The table lists density of states near the Fermi level and volume per atom for 12 crystals of space group Cm, calculated with PBEsol in VASP 6.6.1. Mean atomic masses come from the formulas, not from the calculations.

| crystal | DOS within 0.2 eV of the Fermi level (states/eV per atom) | mean atomic mass (u) | volume per atom (Å³) |
|---|---|---|---|
| CoNiPt2 | 1.2 | 126.95 | 12.896 |
| SiSn7 | 0.1 | 107.38 | 32.731 |
| Si3Sn6Pb | 0.0 | 100.37 | 30.309 |
| TaW3CN3 | 0.5 | 98.31 | 12.183 |
| Ni3Ag2Sn2 | 0.6 | 89.89 | 16.227 |
| TiWN | 0.4 | 81.90 | 11.858 |
| Al3In2Sb2N3 | 0.3 | 59.61 | 18.432 |
| Al4Rh3 | 0.4 | 59.52 | 14.722 |
| Al5Cu3Ag2 | 0.2 | 54.13 | 15.034 |
| AlGa3As2N2 | 0.1 | 51.75 | 16.578 |
| TiMoH | 0.7 | 48.27 | 11.052 |
| ZrSi3Ge2C2 | 0.1 | 43.10 | 14.677 |

A lower density of states near the Fermi level is mostly found in crystals whose volume per atom is larger. An exception: Ni3Ag2Sn2 has a larger volume per atom than ZrSi3Ge2C2 (16.227 Å³ against 14.677 Å³), while its density of states near the Fermi level is higher (0.6 states/eV per atom against 0.1 states/eV per atom). The tendency also fails for CoNiPt2 and TiWN. With 12.896 Å³ against 11.858 Å³, CoNiPt2 has the larger volume per atom, while its density of states near the Fermi level is higher: 1.2 states/eV per atom against 0.4 states/eV per atom. Split by whether they contain tin, the crystals give mean volume per atom values of 26.422 Å³ (3 crystals) and 14.159 Å³ (the rest). The largest volume per atom belongs to SiSn7 (32.731 Å³), the smallest to TiMoH (11.052 Å³).